Calculated with PET-OMat-S+D3(BJ) in UPET 0.3.1, the surface energy and mean nearest-neighbour distance of 12 films that contain gallium are collected in the table below.

```
crystal           crystal structure    film  surface energy (J/m²)  mean nearest-neighbour distance (Å)
GaAlN2(010)                      Cm   4.8 Å                   2.44                                1.849
GaN(110)                zinc blende  11.1 Å                   2.14                                1.924
AlGaInN3(11-20)                P3m1   6.1 Å                   2.01                                1.985
Ga2BAs3(11-20)                 P3m1   7.7 Å                   0.68                                2.248
AgGaS2(110)                   I-42d   4.1 Å                   0.51                                2.284
Al2Ga3P5(100)                 I-4m2   5.8 Å                   1.12                                2.342
Al2GaAsP2(11-20)               P3m1   5.9 Å                   1.06                                2.360
Al3Ga2As3P2(100)               Imm2   5.9 Å                   1.01                                2.401
GaAlAs2(11-20)                  R3m   4.0 Å                   0.75                                2.418
GaInAg2Se4(100)                 I-4  12.0 Å                   0.72                                2.473
GaSb(11-20)                wurtzite   4.3 Å                   0.57                                2.631
AlGaInSb3(010)                 Imm2   8.9 Å                   0.63                                2.701
```

In most pairs, the crystal with the higher surface energy has the smaller mean nearest-neighbour distance. The tendency fails for GaAlAs2(11-20) and AgGaS2(110). Although GaAlAs2(11-20) has the higher surface energy, 0.75 J/m² against 0.51 J/m², its mean nearest-neighbour distance of 2.418 Å is larger than the 2.284 Å of AgGaS2(110). Of all entries, AlGaInSb3(010) reaches the largest mean nearest-neighbour distance (2.701 Å) and GaAlN2(010) the smallest (1.849 Å).